# Table of maximum shift of a host atom and defect formation energy for point defects in crystals that contain vanadium

Calculations with SevenNet-0 in SevenNet gave the maximum shift of a host atom and defect formation energy of the 6 point defects in crystals that contain vanadium listed here.

```
crystal,crystal structure,defect,max. shift of a host atom (Å),defect formation energy (eV)
VSiC2,P3m1,"V interstitial, cell of 49 atoms",1.3,-1.55
VGaC2,R3m,"C vacancy (next to 1 Ga and 3 V), cell of 27 atoms",0.2,0.43
NbVN2,Pmma,"N vacancy (next to 2 Nb and 4 V), cell of 31 atoms",0.2,1.53
VPt3,Cu3Au type,"H interstitial, cell of 33 atoms",0.2,0.71
Ta2VC3,I4/mmm,"V vacancy, cell of 29 atoms",0.1,3.52
VIr3,I4/mmm,"V-on-Ir antisite (site 1 of 2), cell of 32 atoms",0.0,1.18
```

The maximum shift of a host atom ranged from 0.0 Å for the V-on-Ir antisite in VIr3 to 1.3 Å for the V interstitial in VSiC2. The table showed a tendency for crystals of higher defect formation energy to have a smaller maximum shift of a host atom. The tendency did not hold for the N vacancy in NbVN2 and the V-on-Ir antisite in VIr3. With a higher defect formation energy (1.53 eV against 1.18 eV), the N vacancy in NbVN2 nevertheless had the larger maximum shift of a host atom of the two (0.2 Å against 0.0 Å). Taken separately, the 3 crystals that contain carbon averaged 0.5 Å in maximum shift of a host atom, while the others averaged 0.1 Å.